The following table reports calculated formation energy, density and effective hole mass for 15 crystals of space group R3m that contain antimony. The calculations were made with PBE, and VASP was used throughout.

| crystal | formation energy (eV/atom) | density (g/cm³) | hole mass (mₑ) |
|---|---|---|---|
| Al2SbAs | −0.29 | 3.9 | 0.180 |
| GaB3Sb2P2 | 0.10 | 4.9 | 0.232 |
| Tl3SbS3 | −0.34 | 6.5 | 0.512 |
| Nb2MnCoSb2 | −0.32 | 8.4 | 0.620 |
| FeSbO3 | −1.24 | 5.6 | 1.632 |
| Al2SbP | −0.31 | 3.4 | 0.220 |
| KNa2Au3Sb2 | −0.38 | 6.6 | 0.283 |
| B4SbAsP2 | −0.01 | 4.5 | 0.299 |
| Al5Bi2Sb3 | −0.07 | 4.9 | 0.066 |
| InBSbP | 0.12 | 5.2 | 0.128 |
| Tl3SbO3 | −0.84 | 7.9 | 0.953 |
| Al4GaSb2As3 | −0.31 | 4.1 | 0.142 |
| Al7Sb5As2 | −0.23 | 4.0 | 0.173 |
| Zr2Rh2BiSb | −0.85 | 9.2 | 0.406 |
| Al6InSb7 | −0.15 | 4.3 | 0.176 |

A tendency is apparent: the formation energy is mostly lower in those crystals where the effective hole mass is larger. Compare B4SbAsP2 and Al4GaSb2As3: the effective hole mass is larger for B4SbAsP2 (0.299 mₑ against 0.142 mₑ), whereas the formation energy of B4SbAsP2 is higher (−0.01 eV/atom against −0.31 eV/atom). This does not follow the tendency.